Bulk modulus, mean nearest-neighbour distance and elastic constant C13 for crystals that contain ruthenium

This table gives the bulk modulus, mean nearest-neighbour distance and elastic constant C13 of 13 crystals that contain ruthenium. The values come from PET-OMat-S calculations run in UPET 0.3.1.

\begin{tabular}{lrrrr}
\hline
crystal & structure & bulk modulus (GPa) & mean nearest-neighbour distance (Å) & C13 (GPa) \\
\hline
Y2FeRuSi2 & P-4m2 & 92.24 & 2.57 & 61.27 \\
CeFeRuP2 & I-4m2 & 123.53 & 2.46 & 82.86 \\
RuBiO3 & R3c & 144.40 & 2.12 & 102.92 \\
ZrPdRuSi2 & I-4m2 & 174.01 & 2.50 & 105.85 \\
Hf2NiRuSi2 & R-3m & 135.43 & 2.52 & 114.43 \\
Co4NiRuGe4 & P4/mmm & 163.55 & 2.50 & 122.97 \\
Ti2AlRu & P4/mmm & 144.62 & 2.69 & 125.91 \\
CoNiRu2Si8 & R3m & 156.25 & 2.37 & 129.90 \\
PdRuSi4 & R-3m & 146.44 & 2.45 & 132.41 \\
CoNiRu2 & P3m1 & 229.48 & 2.53 & 132.69 \\
Al4Ni2AgRu & P4/mmm & 150.36 & 2.58 & 137.62 \\
Hf3RuN4 & R-3m & 265.87 & 2.22 & 175.74 \\
TiCoRuW & P4mm & 210.59 & 2.59 & 191.97 \\
\hline
\end{tabular}

Among these crystals, the bulk modulus is highest for Hf3RuN4 (265.87 GPa). It is lowest for Y2FeRuSi2 (92.24 GPa). As a rule, a higher elastic constant C13 comes with a higher bulk modulus. The trend is clear but not strict. PdRuSi4 and ZrPdRuSi2 go against this tendency. PdRuSi4 has the higher elastic constant C13 of the two (132.41 GPa against 105.85 GPa). Yet its bulk modulus is lower (146.44 GPa against 174.01 GPa). PdRuSi4 and CoNiRu2 have nearly the same elastic constant C13, at 132.41 GPa and 132.69 GPa. Their values of the bulk modulus differ clearly, at 146.44 GPa and 229.48 GPa.